**Calculated Fermi velocity, density and mean nearest-neighbour distance of crystals that contain nickel**

We calculate the Fermi velocity, density and mean nearest-neighbour distance of 7 crystals that contain nickel. We use rVV10 and run the calculations in the unnamed code. The table below shows the results. The mean atomic mass is not a calculated result. It follows from the formula alone.

| crystal | structure | mean atomic mass (u) | mean Fermi velocity (×10⁵ m/s) | density (g/cm³) | mean nearest-neighbour distance (Å) |
|---|---|---|---|---|---|
| NiCl2 | P4/mmm | 43.2 | 2.7 | 3.032 | 2.244 |
| NiS2 | CdI2 type | 40.9 | 3.8 | 4.202 | 2.295 |
| Al2Ni | CdI2 type | 37.6 | 5.7 | 4.499 | 2.487 |
| NiGeSe2 | P4mm | 72.3 | 4.4 | 5.440 | 2.479 |
| NiO2 | fluorite | 30.2 | 2.5 | 5.654 | 2.053 |
| AlNiCu2 | F-43m | 53.2 | 7.9 | 7.234 | 2.513 |
| NiCuAgSn | Pmmm | 87.2 | 6.5 | 9.169 | 2.713 |

As a rule, a higher Fermi velocity comes with a larger mean nearest-neighbour distance. The rule is a tendency, not a law. NiCuAgSn has a Fermi velocity of 6.5 ×10⁵ m/s and a mean nearest-neighbour distance of 2.713 Å. AlNiCu2 has a higher Fermi velocity, 7.9 ×10⁵ m/s. Its mean nearest-neighbour distance, 2.513 Å, is nonetheless smaller. This pair goes against the trend. The Fermi velocity ranges from 2.5 ×10⁵ m/s for NiO2 to 7.9 ×10⁵ m/s for AlNiCu2.